For 6 films that contain cadmium, the table gives electron affinity, surface energy, band gap and mean nearest-neighbour distance as calculated with PBEsol+D3 in SIESTA 5.4.2.

| crystal | crystal structure | film | electron affinity (eV) | surface energy (J/m²) | band gap (eV) | mean nearest-neighbour distance (Å) |
|---|---|---|---|---|---|---|
| HgCdTe2(100) | Pmn2_1 | 9.2 Å | 3.65 | 0.361 | 1.53 | 2.767 |
| CdTe(110) | zinc blende | 18.4 Å | 4.05 | 0.421 | 1.25 | 2.774 |
| CdS(11-20) | wurtzite | 8.3 Å | 4.00 | 0.615 | 2.07 | 2.471 |
| CaCdF4(100) | Pmmn | 3.9 Å | 3.04 | 0.764 | 4.25 | 2.226 |
| CdO(11-20) | wurtzite | 3.6 Å | 4.82 | 1.095 | 1.30 | 2.111 |
| Zn2CdO3(100) | Cmc2_1 | 10.1 Å | 5.24 | 1.522 | 1.05 | 1.962 |

As a rule, where the electron affinity is larger, the band gap is smaller. Exceptions exist. For CdS(11-20), the electron affinity is 4.00 eV and the band gap 2.07 eV, for HgCdTe2(100) they are 3.65 eV and 1.53 eV, so the electron affinity of CdS(11-20) is larger while its band gap is larger. The largest band gap in the table belongs to CaCdF4(100), 4.25 eV, the smallest to Zn2CdO3(100), 1.05 eV.